### Calculated Fermi velocity and density of states near the Fermi level of crystals of space group P4/mmm

The table collects the calculated Fermi velocity and density of states near the Fermi level of 6 crystals of space group P4/mmm, obtained with LDA as implemented in Elk 10.4.9. The crystal structures had previously been relaxed with PBEsol. The mean atomic mass listed in the table is obtained from the formula alone, not from the calculations.

| crystal | mean Fermi velocity (×10⁵ m/s) | DOS within 0.2 eV of the Fermi level (states/eV per atom) | mean atomic mass (u) |
|---|---|---|---|
| TiAl | 3.63 | 0.920 | 37.4 |
| AgRu | 3.73 | 1.386 | 104.5 |
| Al2CoRu | 4.01 | 0.556 | 53.5 |
| Ga2PN | 5.76 | 0.397 | 46.1 |
| CsBi | 8.69 | 0.438 | 170.9 |
| HfTaCN | 9.04 | 0.314 | 96.4 |

Crystals with a higher Fermi velocity tend to have a lower density of states near the Fermi level. One deviation is seen for AgRu compared with TiAl: the Fermi velocity is higher for AgRu (3.73 ×10⁵ m/s) than for TiAl (3.63 ×10⁵ m/s), whereas the density of states near the Fermi level of AgRu (1.386 states/eV per atom) is higher than that of TiAl (0.920 states/eV per atom). Values of the Fermi velocity range from 3.63 ×10⁵ m/s for TiAl to 9.04 ×10⁵ m/s for HfTaCN.